Results for crystals of three elements: density, minimum direct gap and formation energy

For 14 crystals of three elements, the density, minimum direct gap and formation energy were calculated with r2SCAN using VASP 6.6.1, and the results are given below. The mean atomic mass listed in the table follows from the formula of each crystal rather than from the computed results.

| crystal | density (g/cm³) | minimum direct gap (eV) | formation energy (eV/atom) | mean atomic mass (u) |
|---|---|---|---|---|
| Mg4PdO6 (R-3c) | 4.21 | 2.49 | −2.1088 | 27 |
| AlIn3Sb4 (Cm) | 5.29 | 0.46 | −0.2372 | 107 |
| AlAgO2 (Pna2_1) | 5.44 | 1.46 | −2.1469 | 42 |
| Si5GeN8 (R-3m) | 4.52 | 3.03 | −0.9460 | 23 |
| Li2PdH4 (I4/mmm) | 3.18 | 2.34 | −0.3603 | 18 |
| AlGa2N3 (Imm2) | 5.21 | 2.96 | −1.0050 | 35 |
| ZnSiAs2 (I-42d) | 4.71 | 1.43 | −0.2815 | 61 |
| LiHS (Pcca) | 1.42 | 3.97 | −0.8927 | 13 |
| CuBiS2 (I-42d) | 5.78 | 0.43 | −0.2389 | 84 |
| YTaO4 (I-4m2) | 6.27 | 3.55 | −3.4964 | 56 |
| LuScO3 (P2_1/m) | 7.43 | 4.62 | −3.8785 | 54 |
| ZnGeO3 (R-3c) | 5.57 | 1.96 | −1.5433 | 37 |
| GeSnTe2 (Cm) | 6.09 | 0.59 | −0.1371 | 112 |
| Mg3SiSe (P3m1) | 2.70 | 0.70 | −0.4237 | 36 |

The density ranges from 1.42 g/cm³ for LiHS to 7.43 g/cm³ for LuScO3. For most crystals in the table, a higher density is accompanied by a higher mean atomic mass. An exception to this tendency is LuScO3: its density is higher than that of AlIn3Sb4 (7.43 g/cm³ against 5.29 g/cm³), yet its mean atomic mass is lower (54 u against 107 u). For AlIn3Sb4, the mean atomic mass is higher than for LuScO3, yet the density is lower. This follows from the larger volume per atom of AlIn3Sb4, 33.70 Å³ compared with 11.98 Å³. An additional exception is observed when ZnGeO3 is compared with ZnSiAs2. The density of ZnGeO3 is higher (5.57 g/cm³ against 4.71 g/cm³), whereas its mean atomic mass (37 u) is lower than that of ZnSiAs2 (61 u). The lower density of ZnSiAs2 compared with ZnGeO3 is explained by its volume per atom, 21.46 Å³ against 11.09 Å³, which outweighs its heavier atoms.